Crystals that contain fluorine, calculated band gaps

The 6 crystals that contain fluorine in the table come with their band gaps. These are PBE0 results from VASP 6.6.1. The crystal structures were relaxed beforehand with PBEsol. The column for mean atomic mass comes from the formula alone.

| crystal | structure | band gap (eV) | mean atomic mass (u) |
|---|---|---|---|
| BaAuTeF | P4/nmm | 2.18 | 120.2 |
| Cs4NaLiCo2F12 | R3m | 3.20 | 45.4 |
| PbClF | P4/nmm | 5.26 | 87.2 |
| Ba3Y2O5F2 | I4/mmm | 6.05 | 59.0 |
| Na2MnF6 | Fm-3m | 6.29 | 23.9 |
| InF3 | ReO3 type | 6.84 | 43.0 |

The band gap ranges from 2.18 eV for BaAuTeF to 6.84 eV for InF3. Where the mean atomic mass is higher, the band gap is usually smaller. The tendency does not hold for PbClF compared with Cs4NaLiCo2F12. PbClF has the higher mean atomic mass, 87.2 u against 45.4 u. Its band gap of 5.26 eV is still larger than the 3.20 eV of Cs4NaLiCo2F12.